Hafnium-doped crystals that contain palladium compared by change in volume per atom and distance to the site's neighbours

Below you'll find change in volume per atom and distance to the site's neighbours for 6 hafnium-doped crystals that contain palladium. These are calculated values (PBEsol, run in the unnamed code).

| crystal | crystal structure | defect | change in volume (%) | mean distance to neighbours (Å) |
|---|---|---|---|---|
| Ti2Pd | I4/mmm | Hf-doped, cell of 27 atoms | 1.269 | 2.95 |
| Ti3Pd5 | P4/mmm | Hf-doped, cell of 32 atoms | 1.044 | 2.94 |
| Pd | fcc | Hf-doped, cell of 27 atoms | 1.042 | 2.74 |
| TiPd3 | P6_3/mmc | Hf-doped, cell of 48 atoms | 0.629 | 2.77 |
| ZrPdAs | P-62m | Hf-doped, cell of 27 atoms | -0.145 | 2.92 |
| LiZrAlPd | F-43m | Hf-doped, cell of 32 atoms | -0.202 | 2.72 |

The change in volume per atom ranges from -0.202 % for Hf-doped LiZrAlPd up to 1.269 % for Hf-doped Ti2Pd. Going up in distance to the site's neighbours, the change in volume per atom mostly goes up as well: a larger distance to the site's neighbours tends to come with a larger change in volume per atom. One exception is Hf-doped ZrPdAs compared with Hf-doped Pd: the distance to the site's neighbours of Hf-doped ZrPdAs is larger (2.92 Å against 2.74 Å), but its change in volume per atom is smaller, at -0.145 % against 1.042 %. The 3 crystals that contain titanium have a mean change in volume per atom of 0.981 %. The rest come to 0.232 %.